A comparison of mean nearest-neighbour distance, ionisation energy and minimum direct gap across films with (11-20) faces

Using PBE in the unnamed code, I worked out the mean nearest-neighbour distance, ionisation energy and minimum direct gap for 12 films with (11-20) faces, and these calculated values make up the table below.

```
crystal             crystal structure    film  mean nearest-neighbour distance (Å)  ionisation energy (eV)  minimum direct gap (eV)
MgTiO3(11-20)                     R-3   5.1 Å                                 1.89                   6.785                    3.187
InCuO2(11-20)                    R-3m  10.1 Å                                 1.92                   4.600                    0.206
MgAlInO4(11-20)                   R3m   8.3 Å                                 1.93                   5.703                    1.812
MgZnCdO3(11-20)                  P3m1   7.8 Å                                 1.95                   5.767                    1.104
Al4SiC2(11-20)                   R-3m   3.6 Å                                 2.00                   4.447                    1.155
MgZnSe2(11-20)                    R3m   4.1 Å                                 2.43                   6.113                    2.727
Zn3Cd2Te2S3(11-20)                R3m   8.4 Å                                 2.46                   5.402                    1.495
Cd5SeS4(11-20)                    R3m   4.2 Å                                 2.49                   5.955                    2.050
Ga3InSb2As2(11-20)               P3m1   4.3 Å                                 2.51                   5.227                    1.494
Cs2O(11-20)                      R-3m   4.3 Å                                 2.66                   2.099                    0.753
SnPbTeS(11-20)                    R3m  11.0 Å                                 2.77                   4.435                    0.733
KYS2(11-20)                      R-3m  10.1 Å                                 2.79                   4.454                    2.047
```

Of the crystals in the table, MgTiO3(11-20) has the highest ionisation energy (6.785 eV) and Cs2O(11-20) has the lowest ionisation energy (2.099 eV). Broadly speaking, the ionisation energy and the minimum direct gap rise together, though there are some exceptions. MgZnCdO3(11-20) goes against this. Its ionisation energy is higher than that of KYS2(11-20) (5.767 eV against 4.454 eV), yet its minimum direct gap is smaller (1.104 eV against 2.047 eV). Averaged over the 4 crystals that contain magnesium, the ionisation energy is 6.092 eV, compared with 4.577 eV for the rest.